Point defects in crystals that contain selenium: gap between filled and empty levels and maximum shift of a host atom

The table below lists the gap between filled and empty levels and maximum shift of a host atom of 19 point defects in crystals that contain selenium, as calculated with GFN1-xTB in tblite.

```
crystal     crystal structure                                                                                 defect  gap between filled and empty levels (eV)  max. shift of a host atom (Å)
W2Se3S                   P3m1                                                     Se-on-S antisite, cell of 24 atoms                                      1.32                          0.023
MoSeS                       –                                              Se-on-S antisite, sheet, cell of 36 atoms                                      1.26                          0.046
TiSe2                       –                                             Se-on-Ti antisite, sheet, cell of 36 atoms                                      0.00                          0.066
W4SeS7                   P3m1                                              S vacancy (site 5 of 7), cell of 47 atoms                                      0.29                          0.073
W2SeS3                   P3m1                                                           Se vacancy, cell of 23 atoms                                      0.32                          0.098
WSe2                 P6_3/mmc                 Se vacancy, +0.8% biaxial strain in the (0001) plane, cell of 23 atoms                                      0.15                          0.103
W2Mo2Se5S3               P3m1                                              S vacancy (site 3 of 3), cell of 35 atoms                                      0.05                          0.189
WMoSe4                  P-6m2  Se vacancy (next to 3 Mo), −1.2% biaxial strain in the (0001) plane, cell of 23 atoms                                      0.43                          0.217
WMoSeS3                  P3m1                                                      Li interstitial, cell of 25 atoms                                      0.00                          0.297
W2Mo2Se7S                  Cm                                                      Li interstitial, cell of 25 atoms                                      0.00                          0.357
WMo3Se8                  Pmm2                                             Se vacancy (site 3 of 4), cell of 23 atoms                                      0.10                          0.376
W5Se4S6                    Cm                                                      Se interstitial, cell of 31 atoms                                      0.73                          0.509
ZrSe2               CdI2 type                                                       F interstitial, cell of 25 atoms                                      0.00                          0.704
WMoSe3S                  P3m1                                                      Mo interstitial, cell of 25 atoms                                      0.00                          1.223
MoSe2                P6_3/mmc                                                      Mo interstitial, cell of 25 atoms                                      0.00                          1.359
WSeS                    P-6m2                                                       S interstitial, cell of 25 atoms                                      0.58                          1.452
W4Se7S                   P3m1                                                       S interstitial, cell of 37 atoms                                      0.60                          1.500
W2Mo2TeSe7               P3m1                                                      Te interstitial, cell of 37 atoms                                      0.06                          1.575
W3MoSe4S4                  Cm                                                      Se interstitial, cell of 25 atoms                                      0.76                          1.625
```

Of all the entries, the Se interstitial in W3MoSe4S4 shows the largest maximum shift of a host atom (1.625 Å) and the Se-on-S antisite in W2Se3S the smallest (0.023 Å). The maximum shift of a host atom and the gap between filled and empty levels show no evident connection across these crystals.